The following table holds calculated values of the elastic constant C44, Debye temperature, elastic constant C13 and elastic constant C33 for 16 crystals that contain lithium. The calculations were done with PET-OMat-S in UPET 0.3.1.

| crystal | structure | C44 (GPa) | elastic Debye temperature (K) | C13 (GPa) | C33 (GPa) |
|---|---|---|---|---|---|
| LiInS2 | R3m | 11.1 | 249.3 | 14 | 45 |
| K2LiFeH6 | P4/mmm | 29.7 | 527.2 | 15 | 49 |
| KNaLi2Se2 | P4mm | 13.1 | 251.9 | 18 | 23 |
| LiCrTe2 | P-3m1 | 40.3 | 285.5 | 19 | 92 |
| Li5MoP2N | P4/mmm | 57.6 | 618.4 | 19 | 307 |
| Li2CdGeTe4 | I-42m | 15.0 | 167.8 | 19 | 33 |
| LiBeSb | P4/nmm | 20.3 | 263.1 | 19 | 55 |
| NaLi2LaSb2 | P-3m1 | 31.7 | 283.3 | 19 | 64 |
| CaLiBi | P4/nmm | 25.4 | 229.3 | 20 | 43 |
| LiVTe2 | R-3m | 14.1 | 181.8 | 24 | 44 |
| LiInSe2 | I-42d | 19.7 | 196.1 | 27 | 45 |
| LiAlS2 | I-42d | 35.6 | 420.4 | 38 | 65 |
| Li2InBS4 | I-4 | 33.5 | 324.8 | 43 | 61 |
| LiIn3Pt2 | R3m | 12.4 | 151.6 | 62 | 95 |
| Li4NiRu3O8 | R-3m | 38.5 | 441.7 | 70 | 196 |
| Li2HfWO6 | R3 | 110.2 | 532.0 | 90 | 257 |

Of all crystals listed, Li5MoP2N has the highest Debye temperature, at 618.4 K, and LiIn3Pt2 the lowest, at 151.6 K. A tendency can be seen for the elastic constant C44 to be higher where the Debye temperature is higher. An exception is seen with LiInS2 and Li2CdGeTe4: LiInS2 has the higher Debye temperature (249.3 K against 167.8 K), yet its elastic constant C44 (11.1 GPa) is lower than that of Li2CdGeTe4 (15.0 GPa). It should be kept in mind that these calculations do not establish whether every crystal listed can be made. Some are known only on paper.